Table of density and formation energy for crystals that contain beryllium

This table collects calculated density and formation energy for 9 crystals that contain beryllium. The method throughout is PET-MAD-S 1.6, and the program is UPET.

\begin{tabular}{lrrr}
\hline
crystal & structure & density (g/cm³) & formation energy (eV/atom) \\
\hline
BeHg2 & Amm2 & 10.761 & 0.329 \\
Be2Hg3Se4S & I-4m2 & 6.882 & -0.483 \\
BePbAs2 & R3m & 6.396 & -0.022 \\
Zn3BeCd4Te8 & Pm & 5.633 & -0.542 \\
Be2SiSnSb4 & I-4 & 5.162 & 0.014 \\
BeCdF4 & Cmmm & 4.931 & -2.765 \\
CaBe2Ge2 & P4/nmm & 4.263 & -0.302 \\
CaBeS4 & P2\_1/c & 2.629 & -0.959 \\
Mg3BeC2 & Pn-3m & 2.481 & 0.253 \\
\hline
\end{tabular}

The formation energy does not follow the density in any clear way across the crystals listed. Of the crystals listed, BeHg2 has the highest formation energy, at 0.329 eV/atom, and BeCdF4 has the lowest formation energy, at -2.765 eV/atom. The calculations say nothing about whether each of these crystals can actually be made, and some of them exist only on paper.